The change in volume per atom and distance to the site's neighbours of point defects in crystals that contain gold

The table lists the change in volume per atom and distance to the site's neighbours of 13 point defects in crystals that contain gold. All values were calculated with r2SCAN in GPAW.

| crystal | crystal structure | defect | change in volume (%) | mean distance to neighbours (Å) |
|---|---|---|---|---|
| Au5Sn | R32 | 20% Cu | −5.17 | 2.916 |
| MgAu2 | I4/mmm | 20% Zn | −1.22 | 2.829 |
| Ga4In2Au3 | P-3m1 | 25% Zn | −1.47 | 2.883 |
| Au2Pb | cubic Laves | Sb-doped, cell of 24 atoms | −0.18 | 3.366 |
| LuInAu2 | Heusler | 25% Al | −1.73 | 2.855 |
| AuSb2 | Pa-3 | Pd-doped, cell of 24 atoms | −1.26 | 2.717 |
| InAu3 | Pmmn | 25% Ga | −1.18 | 2.930 |
| Be4CdAu3 | R3 | 25% Zn | 7.45 | 2.881 |
| NaAuTe | P6_3/mmc | Pb-doped, cell of 24 atoms | 3.05 | 3.094 |
| InAuSn2 | P-6m2 | 25% Zn | −0.69 | 2.860 |
| InAu2Bi | P-6m2 | Al-doped, cell of 32 atoms | −0.88 | 2.756 |
| SrAuSi3 | I4mm | Ag-doped, cell of 25 atoms | 0.29 | 2.562 |
| Au2P3 | C2/m | 16.7% As | 2.33 | 2.375 |

The change in volume per atom is largest for Be4CdAu3 with 25% Zn (7.45 %). It is smallest for Au5Sn with 20% Cu (−5.17 %). For these crystals, the distance to the site's neighbours and the change in volume per atom appear unrelated.